The table lists the formation energy, band gap and density of states near the Fermi level of 17 crystals that contain cadmium, as calculated with r2SCAN in GPAW.

| crystal | structure | formation energy (eV/atom) | band gap (eV) | DOS within 0.2 eV of the Fermi level (states/eV per atom) |
|---|---|---|---|---|
| CdSiB4 | Pmmm | 0.607 | 0.00 | 0.186 |
| Cd3BiAs2N | P-6m2 | 0.256 | 0.00 | 0.167 |
| Cd3BiSbAs2 | P-6m2 | 0.142 | 0.00 | 0.188 |
| Cd3P2 | Pn-3m | 0.054 | 0.00 | 0.070 |
| Zn9Cd | Amm2 | 0.048 | 0.00 | 0.224 |
| Li2CdPb | P-6m2 | 0.025 | 0.00 | 0.439 |
| CdAu2GeTe4 | Amm2 | -0.115 | 0.00 | 0.391 |
| Y2Mg3Cd5 | Amm2 | -0.121 | 0.00 | 0.484 |
| CdAu2GeS4 | Amm2 | -0.185 | 0.00 | 0.165 |
| Na2CdPb | F-43m | -0.240 | 0.00 | 0.111 |
| ZnCdTe2 | P4/mmm | -0.276 | 0.00 | 0.418 |
| CdPd | CsCl type | -0.455 | 0.00 | 0.381 |
| Cd2Sn2TeS3 | Pmmm | -0.459 | 0.00 | 0.155 |
| Cd2TeSe | P4/nmm | -0.499 | 0.00 | 0.218 |
| Cd4TeSeS2 | C2/m | -0.594 | 0.00 | 0.110 |
| Cd3GeS4 | R3m | -0.613 | 0.00 | 0.066 |
| MgCdCu2O4 | Pm | -1.198 | 0.00 | 0.333 |

The density of states near the Fermi level and the formation energy do not appear to be related in any clear way here. The highest formation energy in the table is found for CdSiB4 (0.607 eV/atom), the lowest for MgCdCu2O4 (-1.198 eV/atom).